# Crystals of space group R3m: static permittivity, elastic constant C11 and basal-plane thermal expansion coefficient at 300 K

Calculations with PBEsol in VASP 6.6.1 gave the static permittivity, elastic constant C11 and basal-plane thermal expansion coefficient at 300 K of 6 crystals of space group R3m shown in the table.

| crystal | static relative permittivity | C11 (GPa) | basal-plane thermal expansion coefficient at 300 K (×10⁻⁶/K) |
|---|---|---|---|
| AlBP2 | 11 | 197 | 5.1 |
| AlBPN | 10 | 375 | 3.4 |
| GaAlN2 | 9 | 383 | 3.5 |
| ZnBeS2 | 8 | 149 | 7.4 |
| KBrO3 | 7 | 49 | 70.8 |
| NaCNO | 4 | 35 | 52.9 |

A larger basal-plane thermal expansion coefficient at 300 K mostly goes with a lower elastic constant C11. GaAlN2 and AlBPN do not follow this tendency. The basal-plane thermal expansion coefficient at 300 K of GaAlN2 is larger (3.5 ×10⁻⁶/K vs. 3.4 ×10⁻⁶/K), yet its elastic constant C11 is higher than that of AlBPN (383 GPa vs. 375 GPa).